Minimum direct gap and volume per atom in a set of crystals of four elements

Below are 8 crystals of four elements. Their minimum direct gap and volume per atom come from PBEsol calculations carried out in GPAW 26.7.0.

```
crystal,structure,minimum direct gap (eV),volume per atom (Å³)
Cs2NaAlF6,Fm-3m,7.0,15.78
HfGe2SnO6,P4/m,1.8,12.54
CaSn2PbO6,Fm-3m,1.7,13.21
Sc3AlIn2N6,C2/m,1.3,11.15
ZnBeCd2Se4,Pmm2,1.1,23.47
GePbSeS3,P1,0.7,26.68
MgCd3TeSe3,P3m1,0.6,29.14
AlGaInSb3,Pmm2,0.2,30.55
```

A larger volume per atom tends to go with a smaller minimum direct gap in this table. Cs2NaAlF6 and Sc3AlIn2N6 go against this tendency: Cs2NaAlF6 has the larger volume per atom (15.78 Å³ against 11.15 Å³), yet its minimum direct gap, 7.0 eV, is larger than that of Sc3AlIn2N6, 1.3 eV. The largest volume per atom belongs to AlGaInSb3, at 30.55 Å³. The smallest belongs to Sc3AlIn2N6, at 11.15 Å³.

Some of the crystals here exist only on paper. Calculations of this type do not decide whether they can be made.